Below are 18 films that contain indium. For each, mean nearest-neighbour distance, surface energy and electron affinity were calculated with r2SCAN, using the unnamed plane-wave code.

```json
[
  {"crystal": "Sc4InN5(110)", "crystal structure": "I4/mmm", "film": "6.8 Å", "mean nearest-neighbour distance (Å)": 2.2059, "surface energy (J/m²)": 1.260, "electron affinity (eV)": 2.6},
  {"crystal": "InP(10-10)", "crystal structure": "wurtzite", "film": "3.6 Å", "mean nearest-neighbour distance (Å)": 2.4873, "surface energy (J/m²)": 0.507, "electron affinity (eV)": 3.4},
  {"crystal": "Al3InSb3As(11-20)", "crystal structure": "R3m", "film": "4.3 Å", "mean nearest-neighbour distance (Å)": 2.6563, "surface energy (J/m²)": 0.782, "electron affinity (eV)": 3.4},
  {"crystal": "YAlInN3(11-20)", "crystal structure": "P3m1", "film": "4.8 Å", "mean nearest-neighbour distance (Å)": 2.0692, "surface energy (J/m²)": 2.104, "electron affinity (eV)": 3.4},
  {"crystal": "AlGaInP3(010)", "crystal structure": "Imm2", "film": "4.0 Å", "mean nearest-neighbour distance (Å)": 2.3222, "surface energy (J/m²)": 0.694, "electron affinity (eV)": 3.7},
  {"crystal": "ScInCdO4(11-20)", "crystal structure": "R3m", "film": "6.8 Å", "mean nearest-neighbour distance (Å)": 2.0732, "surface energy (J/m²)": 1.111, "electron affinity (eV)": 3.8},
  {"crystal": "In2GeTe(110)", "crystal structure": "I-42d", "film": "9.0 Å", "mean nearest-neighbour distance (Å)": 2.6900, "surface energy (J/m²)": 0.452, "electron affinity (eV)": 3.8},
  {"crystal": "In2WO6(001)", "crystal structure": "P4_2/mnm", "film": "4.8 Å", "mean nearest-neighbour distance (Å)": 1.9597, "surface energy (J/m²)": 1.613, "electron affinity (eV)": 3.8},
  {"crystal": "AlInP2(11-20)", "crystal structure": "R3m", "film": "8.0 Å", "mean nearest-neighbour distance (Å)": 2.4040, "surface energy (J/m²)": 0.792, "electron affinity (eV)": 4.0},
  {"crystal": "InCuO2(11-20)", "crystal structure": "R-3m", "film": "5.0 Å", "mean nearest-neighbour distance (Å)": 1.8831, "surface energy (J/m²)": 1.119, "electron affinity (eV)": 4.0},
  {"crystal": "AlGa4InN6(010)", "crystal structure": "Cm", "film": "14.7 Å", "mean nearest-neighbour distance (Å)": 1.9126, "surface energy (J/m²)": 1.837, "electron affinity (eV)": 4.1},
  {"crystal": "Sc3GaIn2N6(100)", "crystal structure": "C2/m", "film": "9.7 Å", "mean nearest-neighbour distance (Å)": 2.0884, "surface energy (J/m²)": 1.998, "electron affinity (eV)": 4.1},
  {"crystal": "GaInAs2(11-20)", "crystal structure": "P3m1", "film": "6.2 Å", "mean nearest-neighbour distance (Å)": 2.5048, "surface energy (J/m²)": 0.550, "electron affinity (eV)": 4.3},
  {"crystal": "Al2Ga3InSb6(10-10)", "crystal structure": "P31m", "film": "6.6 Å", "mean nearest-neighbour distance (Å)": 2.6548, "surface energy (J/m²)": 0.538, "electron affinity (eV)": 4.4},
  {"crystal": "GaIn2As3(11-20)", "crystal structure": "P3m1", "film": "6.4 Å", "mean nearest-neighbour distance (Å)": 2.5351, "surface energy (J/m²)": 0.610, "electron affinity (eV)": 4.5},
  {"crystal": "In2AsN(11-20)", "crystal structure": "P3m1", "film": "7.7 Å", "mean nearest-neighbour distance (Å)": 2.2357, "surface energy (J/m²)": 0.276, "electron affinity (eV)": 4.6},
  {"crystal": "In2O3(0001)", "crystal structure": "R-3c", "film": "14.8 Å", "mean nearest-neighbour distance (Å)": 2.0927, "surface energy (J/m²)": 1.363, "electron affinity (eV)": 4.6},
  {"crystal": "InN(11-20)", "crystal structure": "wurtzite", "film": "7.2 Å", "mean nearest-neighbour distance (Å)": 2.1000, "surface energy (J/m²)": 1.510, "electron affinity (eV)": 4.8}
]
```

The electron affinity varies without clear relation to the surface energy.